Here we consider 14 crystals that contain oxygen and report their minimum direct gaps, which were calculated at the r2SCAN+rVV10 level with VASP. Structural relaxation had been carried out beforehand with r2SCAN+D3(BJ), and these structures were used without change. Note that the mean atomic mass is determined by the composition, not by the calculations.

| crystal | mean atomic mass (u) | minimum direct gap (eV) |
|---|---|---|
| LuBiS2O (P4/nmm) | 92.8 | 1.0 |
| AgBiCl2O (Cmcm) | 80.7 | 1.6 |
| Hg3SO6 (P3_121) | 73.0 | 1.1 |
| ZnSn5O6 (P4mm) | 62.9 | 1.4 |
| MgSnO2 (P2_1/m) | 43.8 | 2.6 |
| Ge3Sb2O9 (P6_3/m) | 43.2 | 3.8 |
| TiSb2O6F2 (P-3m1) | 38.7 | 2.2 |
| AgCNO (Cmcm) | 37.5 | 2.5 |
| SbPO4 (P2_1/m) | 36.1 | 5.0 |
| ZnCdH4O4 (P2/m) | 24.6 | 2.5 |
| TiP2O6F2 (P-3m1) | 22.2 | 2.8 |
| H2SeO4 (P2_12_12_1) | 20.7 | 4.3 |
| H3C8N2O2 (P2_1) | 10.6 | 1.5 |
| LiH3CO3 (Pna2_1) | 8.7 | 5.9 |

In terms of minimum direct gap, the table spans from LuBiS2O, at 1.0 eV, up to LiH3CO3, at 5.9 eV. A larger minimum direct gap generally goes along with a lower mean atomic mass in this set. Among the departures from this tendency is Ge3Sb2O9. Its minimum direct gap of 3.8 eV exceeds the 1.5 eV of H3C8N2O2, whereas its mean atomic mass (43.2 u) is higher than the 10.6 u found for H3C8N2O2. A calculation of this type cannot tell us whether each crystal is possible to make. Some of those listed have only been described on paper.